Calculations with VASP at the r2SCAN level yielded the effective hole mass and band gap reported below for 14 crystals of four elements. The crystal structures used in these calculations had previously been relaxed at the PBEsol level. The column of mean atomic masses is derived from the formulas and is not a result of the calculations.

| crystal | hole mass (mₑ) | mean atomic mass (u) | band gap (eV) |
|---|---|---|---|
| SrLa2TiO6 (R32) | 3.754 | 50.93 | 2.52 |
| LuSc5Ta2O14 (C2) | 1.820 | 44.80 | 3.88 |
| Cs2LiInCl6 (P4/mmm) | 1.764 | 60.03 | 1.46 |
| Li2CdSiO4 (C2/m) | 1.305 | 27.30 | 2.87 |
| Zn2SiGeN4 (Pc) | 1.062 | 35.94 | 3.20 |
| La2ZrZnO6 (R-3) | 0.982 | 53.04 | 4.32 |
| Y2Sc2GaN5 (R3m) | 0.642 | 40.75 | 0.76 |
| MgCd2Se2S (Cmc2_1) | 0.475 | 73.19 | 2.02 |
| MgGaSe2I (P2/m) | 0.410 | 75.77 | 0.87 |
| YSc2AlN4 (P2/m) | 0.362 | 32.73 | 0.67 |
| BaCdSbF (P4/nmm) | 0.354 | 97.62 | 0.55 |
| GaIn2BN4 (Pm) | 0.330 | 45.78 | 1.08 |
| Zn2HgSe2S (I-4m2) | 0.223 | 86.89 | 0.90 |
| Si3Ge3SnC (Pmm2) | 0.140 | 54.11 | 0.30 |

Of all entries, SrLa2TiO6 shows the largest effective hole mass, 3.754 mₑ, and Si3Ge3SnC the smallest, 0.140 mₑ. Across the table, the effective hole mass generally follows the band gap: where the band gap is larger, the effective hole mass is usually larger too. Not all pairs follow the trend. For La2ZrZnO6, the band gap is larger than for SrLa2TiO6 (4.32 eV against 2.52 eV), while the effective hole mass of La2ZrZnO6 (0.982 mₑ) is smaller than that of SrLa2TiO6 (3.754 mₑ). Another case of this kind is GaIn2BN4, whose band gap of 1.08 eV exceeds the 0.76 eV of Y2Sc2GaN5, yet whose effective hole mass of 0.330 mₑ is smaller than the corresponding 0.642 mₑ. A mean effective hole mass of 1.965 mₑ is found for the 4 crystals that contain oxygen, against 0.576 mₑ for the remaining crystals.